# Computed defect formation energy, maximum gap near the Fermi level and outward shift of the neighbours of point defects in crystals that contain tin

For 11 point defects in crystals that contain tin, the defect formation energy, maximum gap near the Fermi level and outward shift of the neighbours were calculated with rVV10 in the unnamed plane-wave code. The results are given below.

```
crystal     crystal structure                                                                 defect  defect formation energy (eV)  max. gap near the Fermi level (eV)  mean outward shift of neighbours (Å)
SnO                    Pmn2_1  Sn vacancy, +2.4% biaxial strain in the (010) plane, cell of 31 atoms                           3.5                                1.63                                  0.37
SnPbO2                  I-4m2                                           Pb vacancy, cell of 31 atoms                           2.7                                0.78                                  0.17
ZrSnS4                   P2/m                    S vacancy (next to 2 Sn and 1 Zr), cell of 23 atoms                           1.1                                0.51                                  0.16
Ge3SnSe2S2                 Pm             Ge-on-S antisite (next to 1 Ge and 2 Sn), cell of 32 atoms                           2.7                                0.42                                  0.12
CdSn5S6                    Pm                      Cd-on-Sn antisite (site 3 of 5), cell of 24 atoms                           0.4                                0.66                                  0.07
Ge4SnTe4S                  Cm                             Ge vacancy (site 2 of 4), cell of 29 atoms                           1.1                                0.79                                  0.05
GeSnSeS                    Pm             S-on-Se antisite (next to 2 Ge and 1 Sn), cell of 32 atoms                          −0.3                                0.73                                 −0.09
SnBiSbTe4                R-3m                                           Sn vacancy, cell of 41 atoms                           1.4                                0.37                                 −0.09
Pt3SnSe4S4               P2/m            Pt-on-Se antisite (next to 1 Pt and 2 Sn), cell of 24 atoms                           1.0                                0.21                                 −0.12
SnSe                     Pnma                                           Se vacancy, cell of 31 atoms                           2.1                                0.36                                 −0.37
Sn2SeS                 Pmn2_1                                           Se vacancy, cell of 31 atoms                           2.0                                0.41                                 −0.39
```

The outward shift of the neighbours mostly increases along with the maximum gap near the Fermi level, with some exceptions. Compare the Ge vacancy in Ge4SnTe4S and the S vacancy in ZrSnS4: the maximum gap near the Fermi level is 0.79 eV for the Ge vacancy in Ge4SnTe4S and 0.51 eV for the S vacancy in ZrSnS4, so the Ge vacancy in Ge4SnTe4S has the larger maximum gap near the Fermi level. Its outward shift of the neighbours is nevertheless smaller, at 0.05 Å against 0.16 Å. The S-on-Se antisite in GeSnSeS and the Ge-on-S antisite in Ge3SnSe2S2 also run against the tendency. The maximum gap near the Fermi level of the S-on-Se antisite in GeSnSeS is larger, at 0.73 eV compared with 0.42 eV, but its outward shift of the neighbours, −0.09 Å, is smaller than that of the Ge-on-S antisite in Ge3SnSe2S2 (0.12 Å).

Only neutral defects are considered, and atoms are exchanged with the pure elements in the energies given.